### Surface energy and mean nearest-neighbour distance of films with (001) faces

The surface energy and mean nearest-neighbour distance given here for 12 films with (001) faces are results of PET-OMAD-S calculations run in UPET.

```
crystal        crystal structure    film  surface energy (J/m²)  mean nearest-neighbour distance (Å)
SiGeN2O(001)                P2_1   4.8 Å                    1.5                                1.704
VO2(001)                P4_2/mnm   4.1 Å                    1.7                                1.804
Ti2N(001)               I4_1/amd   6.7 Å                    1.9                                2.032
Ti2NbN3(001)              I4/mmm  12.9 Å                    1.3                                2.087
TiNbN2(001)             I4_1/amd   4.3 Å                    1.1                                2.097
NbC(001)               rock salt   8.9 Å                    1.4                                2.143
ReP3(001)                   Pnma   7.8 Å                    2.1                                2.271
Pd4Se(001)               P-42_1c   5.6 Å                    1.2                                2.380
PdPtAs4(001)              P2_1/c   9.0 Å                    1.0                                2.437
HfTa2Si6(001)               C222   6.6 Å                    2.3                                2.578
WMo2(001)                   Cmcm   6.7 Å                    3.2                                2.660
PdPtTe4(001)              P2_1/c  13.3 Å                    0.3                                2.690
```

The surface energy and the mean nearest-neighbour distance appear unrelated across these crystals. The highest surface energy in the table belongs to WMo2(001), at 3.2 J/m², and the lowest to PdPtTe4(001), at 0.3 J/m².